**Band gap, effective hole mass and effective electron mass across crystals that contain magnesium**

Here we collect 11 crystals that contain magnesium. For each, the band gap, effective hole mass and effective electron mass were calculated with PBE+D3, using GPAW 26.7.0. All structures had first been relaxed with PBEsol, and the calculations were then done on those structures.

```
crystal,band gap (eV),hole mass (mₑ),electron mass (mₑ)
CaMg2Bi2 (P-3m1),0.5,0.1,0.041
Mg2ZnCdO4 (P3m1),0.9,1.1,0.233
Mg2ZnHgTe4 (Cm),1.0,0.3,0.108
MgTe2 (Pa-3),1.0,0.6,0.426
MgCdTe2 (R3m),1.4,0.3,0.115
Mg3Zn2CdO6 (P1),1.7,0.9,0.258
MgZnSe2 (R3m),1.7,0.3,0.132
Mg2ZnHgS4 (Cm),1.7,0.7,0.192
Mg4ZnCdO6 (P1),2.0,1.2,0.292
MgZnGa4O8 (F-43m),2.9,2.2,0.259
Mg3H2Cl4 (I4/mmm),3.8,1.0,0.388
```

The largest effective hole mass in the table belongs to MgZnGa4O8 (2.2 mₑ). The smallest effective hole mass belongs to CaMg2Bi2 (0.1 mₑ). There is a general tendency for the effective hole mass to be larger in crystals whose effective electron mass is larger. An exception appears with MgTe2 and Mg2ZnCdO4. The effective hole mass of MgTe2 is smaller (0.6 mₑ, against 1.1 mₑ for Mg2ZnCdO4), even though MgTe2 has the larger effective electron mass (0.426 mₑ, against 0.233 mₑ). Mg3H2Cl4 and MgZnGa4O8 form a further exception. The effective electron mass of Mg3H2Cl4 is larger (0.388 mₑ against 0.259 mₑ for MgZnGa4O8), while the effective hole mass of Mg3H2Cl4 is smaller, with 1.0 mₑ against 2.2 mₑ. If we separate out the 4 crystals that contain oxygen, their effective hole mass averages 1.4 mₑ. For the rest, the average is 0.5 mₑ.